Results for crystals of three elements: effective electron mass, band gap and effective hole mass

Below are effective electron mass, band gap and effective hole mass for 11 crystals of three elements, as obtained from calculations with LAK in VASP 6.6.1. Relaxation of the structures had been done separately with r2SCAN+rVV10.

```
crystal          electron mass (mₑ)  band gap (eV)  hole mass (mₑ)
HfPdS4 (P2/m)                  0.47          0.554           0.651
PbHCl2 (P2_1/c)                0.76          1.098           1.221
GeSeS (P6_3mc)                 0.31          0.413           0.589
WMoTe4 (P-6m2)                 0.49          0.943           0.523
GaB2N3 (Fmm2)                  0.56          3.525           1.122
ScB2N3 (Fmm2)                  0.56          1.373           1.185
GeSb2S4 (R3m)                  0.28          0.420           0.613
PbBi2Te4 (R-3m)                0.16          0.972           0.183
GeSb2Se4 (R3m)                 0.78          0.312           0.748
AlB2N3 (Fmm2)                  0.65          3.614           1.127
GaBN2 (Amm2)                   0.56          3.312           1.934
```

The largest effective electron mass in the table belongs to GeSb2Se4 (0.78 mₑ), the smallest to PbBi2Te4 (0.16 mₑ). Where the effective hole mass is larger, the effective electron mass is usually larger too. The tendency does not hold for GaBN2 compared with GeSb2Se4. With effective hole mass values of 1.934 mₑ and 0.748 mₑ, their effective electron masses are 0.56 mₑ and 0.78 mₑ, so the effective electron mass of GaBN2 is smaller.